Using VASP 6.6.1, we computed the band gaps of 14 crystals that contain nitrogen at the mBJ level. The results are listed in the table. The geometries underlying these results were relaxed with PBE in a preceding step. Unlike the other columns, the mean atomic mass does not result from the calculations and is obtained from the formula alone.

| crystal | band gap (eV) | mean atomic mass (u) |
|---|---|---|
| Al2Ga3As3N2 (Imm2) | 0.00 | 52 |
| La4P3N (Pm-3m) | 0.30 | 83 |
| NbN (I4_1md) | 0.42 | 53 |
| AlIn3N4 (Pm) | 1.30 | 53 |
| AlN (WC type) | 1.41 | 20 |
| AlIn2BN4 (I-42m) | 1.68 | 40 |
| SiGe3Sn4N8 (P1) | 1.73 | 52 |
| YGa3N4 (Cm) | 2.46 | 44 |
| KLiTiN2 (P-4m2) | 2.48 | 24 |
| GaN (zinc blende) | 2.70 | 42 |
| YAl2GaN4 (Cmmm) | 2.81 | 34 |
| Zn2SiGeN4 (Pc) | 3.50 | 36 |
| Si3N4 (Fd-3m) | 4.63 | 20 |
| SiGeN2O (Cc) | 5.29 | 29 |

For the majority of entries, a crystal whose mean atomic mass is higher than that of another has a smaller band gap. For GaN and AlN the trend is reversed: GaN has the higher mean atomic mass of the two (42 u against 20 u), while its band gap is larger (2.70 eV against 1.41 eV). The 4 crystals that contain silicon have a mean band gap of 3.79 eV, compared with 1.56 eV for the remaining crystals. Of all entries, the band gap is largest for SiGeN2O, at 5.29 eV, and smallest for Al2Ga3As3N2, at 0.00 eV.